Table of formation energy, minimum direct gap and mean nearest-neighbour distance for crystals of four elements

Listed are 12 crystals of four elements with their formation energy, minimum direct gap and mean nearest-neighbour distance, each calculated with PW91 in VASP 6.6.1.

| crystal | structure | formation energy (eV/atom) | minimum direct gap (eV) | mean nearest-neighbour distance (Å) |
|---|---|---|---|---|
| Cs2Al2SO3 | R-3m | −2.2948 | 3.565 | 2.25 |
| BaHf2SnO6 | P4/mmm | −2.9971 | 3.176 | 2.25 |
| ScTaPb2O6 | Fm-3m | −2.4585 | 2.585 | 2.19 |
| SrAl2B2S7 | R32 | −0.9335 | 2.466 | 2.00 |
| ZrHfTiO6 | P3m1 | −3.2893 | 1.924 | 2.13 |
| TiSnPb2O6 | Pmm2 | −1.9186 | 1.915 | 2.06 |
| Mg2Zn2SeS3 | P3m1 | −1.1093 | 1.858 | 2.41 |
| TiSnPb2O6 | Amm2 | −1.9534 | 1.727 | 2.04 |
| Li2TaNbS6 | R3 | −0.9648 | 0.956 | 2.38 |
| AlInAsP | Pmm2 | −0.4035 | 0.882 | 2.48 |
| YAlAsP | Pmm2 | −0.7183 | 0.808 | 2.52 |
| Cd2SnPb2S5 | R3m | −0.5141 | 0.705 | 2.85 |

No crystal in the table exceeds the formation energy of AlInAsP (−0.4035 eV/atom), and none falls below that of ZrHfTiO6 (−3.2893 eV/atom). As a tendency, crystals whose formation energy is higher have a smaller minimum direct gap. A counterexample is SrAl2B2S7, whose formation energy of −0.9335 eV/atom is higher than the −1.9534 eV/atom of TiSnPb2O6 (Amm2), while its minimum direct gap, 2.466 eV, is larger than the 1.727 eV found for TiSnPb2O6 (Amm2). Cs2Al2SO3 likewise departs from the trend. With a higher formation energy than ZrHfTiO6 (−2.2948 eV/atom against −3.2893 eV/atom), it has a minimum direct gap that is larger, 3.565 eV against 1.924 eV. The 6 crystals that contain oxygen have a mean formation energy of −2.4853 eV/atom, the others one of −0.7739 eV/atom.